# Distance to the site's neighbours, change in volume per atom and substitution energy across arsenic-doped crystals that contain sulfur

Below are PET-OMat-S+D3(BJ) values of distance to the site's neighbours, change in volume per atom and substitution energy for 14 arsenic-doped crystals that contain sulfur, obtained with UPET.

```
crystal    crystal structure                                                                defect  mean distance to neighbours (Å)  change in volume (%)  substitution energy (eV)
MgCd2S3                 P3m1                                            As-doped, cell of 24 atoms                            2.550                 1.694                       3.2
ZrHfSe2S2              P-3m1                                            As-doped, cell of 24 atoms                            2.694                -0.244                       2.6
MgZn2SeS2               P3m1  As-doped, +1.5% biaxial strain in the (0001) plane, cell of 24 atoms                            2.407                 0.206                       2.0
Ga2S3                     Cc                                            As-doped, cell of 40 atoms                            2.417                 0.961                       2.0
Ga2SeS                P6_3mc  As-doped, −1.5% biaxial strain in the (0001) plane, cell of 32 atoms                            2.405                -0.201                       1.8
W2Mo2TeS7               P3m1                                            As-doped, cell of 36 atoms                            2.569                 0.129                       1.8
Sn2SeS3                 P3m1                                            As-doped, cell of 24 atoms                            2.693                 0.025                       1.7
ZrSnSe2S2               P3m1                                            As-doped, cell of 24 atoms                            2.688                 0.615                       1.7
In2SeS                    Pm                                            As-doped, cell of 32 atoms                            2.607                 0.574                       1.6
MoS2                P6_3/mmc  As-doped, +3.6% biaxial strain in the (0001) plane, cell of 24 atoms                            2.574                -0.397                       1.6
Ga3InSe3S               P3m1                                            As-doped, cell of 32 atoms                            2.427                -0.289                       1.4
WMoSeS3                 P3m1                                            As-doped, cell of 36 atoms                            2.571                -0.338                       1.1
WMo2Se3S3                 Cm                                            As-doped, cell of 27 atoms                            2.568                -0.586                       1.0
Mo2TeS3                 P3m1                                            As-doped, cell of 24 atoms                            2.582                -1.376                       0.0
```

The substitution energy ranges from 0.0 eV for As-doped Mo2TeS3 to 3.2 eV for As-doped MgCd2S3. Where the change in volume per atom is larger, the substitution energy is usually higher too.

One departure: As-doped ZrSnSe2S2 exceeds As-doped ZrHfSe2S2 in change in volume per atom (0.615 % against -0.244 %), while its substitution energy of 1.7 eV is lower than the 2.6 eV of As-doped ZrHfSe2S2. Averaged over the 5 crystals that contain molybdenum, the substitution energy is 1.1 eV. The remaining crystals average 2.0 eV.